Crystals that contain carbon: calculated density and mean nearest-neighbour distance

Calculations with SevenNet-0 in SevenNet have given us the density and mean nearest-neighbour distance of 11 crystals that contain carbon, which are set out in the table below. Unlike the other columns, the mean atomic mass was not calculated but taken from the formula of each crystal.

| crystal | mean atomic mass (u) | density (g/cm³) | mean nearest-neighbour distance (Å) |
|---|---|---|---|
| Si8Pb5C (R3m) | 90.9 | 6.6 | 2.527 |
| Ta2NbC3 (Amm2) | 81.8 | 11.6 | 2.272 |
| BaGeCO (P3m1) | 59.5 | 5.6 | 2.078 |
| Zr2CO (P4/mmm) | 52.6 | 6.9 | 2.329 |
| Si3PbC4 (P3m1) | 42.4 | 5.7 | 1.948 |
| GeC (zinc blende) | 42.3 | 5.8 | 1.992 |
| ScNbC2 (R-3m) | 40.5 | 5.5 | 2.274 |
| HfSi3CN3 (P4mm) | 39.6 | 6.9 | 1.877 |
| LaCuC2O6 (R-3) | 32.2 | 4.4 | 1.513 |
| ZrAl4C4 (P-3m1) | 27.5 | 3.8 | 2.053 |
| Si2CO6 (C222) | 18.2 | 2.6 | 1.490 |

As the density becomes higher, the mean atomic mass generally becomes higher as well, though a few crystals may depart from this pattern. This tendency does not hold everywhere. HfSi3CN3 has a higher density than BaGeCO (6.9 g/cm³ against 5.6 g/cm³), yet its mean atomic mass of 39.6 u is lower than the 59.5 u of BaGeCO. That BaGeCO is less dense than HfSi3CN3 even though its atoms are heavier follows from the volume per atom, 17.69 Å³ for BaGeCO against 9.54 Å³ for HfSi3CN3. With density given by mass over volume per atom, the larger volume of BaGeCO settles the comparison. Among these crystals, Ta2NbC3 has the highest density, at 11.6 g/cm³, while Si2CO6 has the lowest, at 2.6 g/cm³.